**Calculated outward shift of the neighbours and maximum shift of a host atom for point defects in crystals that contain germanium**

For 13 point defects in crystals that contain germanium, the outward shift of the neighbours and maximum shift of a host atom given here were computed at the Tersoff level using LAMMPS.

| crystal | crystal structure | defect | mean outward shift of neighbours (Å) | max. shift of a host atom (Å) |
|---|---|---|---|---|
| Si3Ge5 | Cm | Ge-on-Si antisite (site 2 of 3), cell of 32 atoms | 0.03 | 0.034 |
| SiGe5 | Imm2 | Ge-on-Si antisite, −0.75% biaxial strain in the (001) plane, cell of 54 atoms | 0.03 | 0.034 |
| SiGe4 | C2/m | Si-on-Ge antisite (site 2 of 4), cell of 30 atoms | -0.03 | 0.034 |
| SiGe | Pmc2_1 | Ge-on-Si antisite (next to 3 Ge and 1 Si), cell of 24 atoms | 0.03 | 0.035 |
| Si4Ge | Imma | Si-on-Ge antisite, cell of 30 atoms | -0.03 | 0.035 |
| Si5Ge3 | Cm | Ge-on-Si antisite (site 1 of 5), cell of 32 atoms | 0.03 | 0.035 |
| Si7Ge3 | R3m | Ge-on-Si antisite (site 2 of 7), cell of 40 atoms | 0.03 | 0.039 |
| Ge | P6_3/mmc | Ge vacancy (site 2 of 2), −3% biaxial strain in the (0001) plane, cell of 31 atoms | 0.07 | 0.102 |
| SiGe7 | Cmm2 | Ge vacancy (site 4 of 5), cell of 31 atoms | 0.10 | 0.120 |
| Si9Ge5 | R3m | Ge vacancy (site 3 of 5), cell of 41 atoms | 0.08 | 0.145 |
| Si3Ge11 | Cm | Ge vacancy (site 1 of 11), cell of 41 atoms | 0.16 | 0.198 |
| Si15Ge | Amm2 | Si vacancy (site 4 of 8), cell of 31 atoms | 0.20 | 0.213 |
| Si5Ge | P3m1 | Si vacancy (site 3 of 10), cell of 47 atoms | 0.64 | 0.759 |

There is a general tendency for the maximum shift of a host atom to increase along with the outward shift of the neighbours, with some departures from it. One departure concerns the Ge-on-Si antisite in Si3Ge5 and the Si-on-Ge antisite in Si4Ge. The outward shift of the neighbours is 0.03 Å for the Ge-on-Si antisite in Si3Ge5 and -0.03 Å for the Si-on-Ge antisite in Si4Ge, while the maximum shift of a host atom is 0.034 Å and 0.035 Å respectively, so the maximum shift of a host atom of the Ge-on-Si antisite in Si3Ge5 is smaller despite the larger outward shift of the neighbours.